### Density and mean nearest-neighbour distance of crystals that contain copper

For 9 crystals that contain copper, the density and mean nearest-neighbour distance were calculated with r2SCAN+rVV10 using the unnamed code. The results are given in the table. Values of the mean atomic mass were obtained from the formula, not from the calculations.

| crystal | density (g/cm³) | mean nearest-neighbour distance (Å) | mean atomic mass (u) |
|---|---|---|---|
| CuPdGe4 (R-3m) | 7.38 | 2.527 | 77 |
| InCu2Sb (P-6m2) | 8.21 | 2.585 | 91 |
| Ti5Cu3 (P4/mmm) | 6.03 | 2.676 | 54 |
| CuPd2Sn (Pmmm) | 10.80 | 2.732 | 99 |
| CdCu2SnTe4 (I-42m) | 6.07 | 2.628 | 109 |
| Cu8W (I4/mmm) | 10.69 | 2.457 | 77 |
| Al3NiCu2 (P4/mmm) | 5.96 | 2.508 | 44 |
| CuF2 (Pbca) | 5.30 | 1.906 | 34 |
| CuSnO2 (P4mm) | 5.60 | 1.998 | 54 |

A higher mean atomic mass is mostly accompanied by a higher density in this table. CdCu2SnTe4 and Cu8W do not follow this trend. CdCu2SnTe4 has the higher mean atomic mass (109 u against 77 u), but its density is lower (6.07 g/cm³ against 10.69 g/cm³). Although the atoms of CdCu2SnTe4 are heavier on average than those of Cu8W, its density is lower. This follows from its larger volume per atom, 29.7 Å³ against 11.9 Å³. Among the listed crystals, the density is highest for CuPd2Sn (10.80 g/cm³) and lowest for CuF2 (5.30 g/cm³).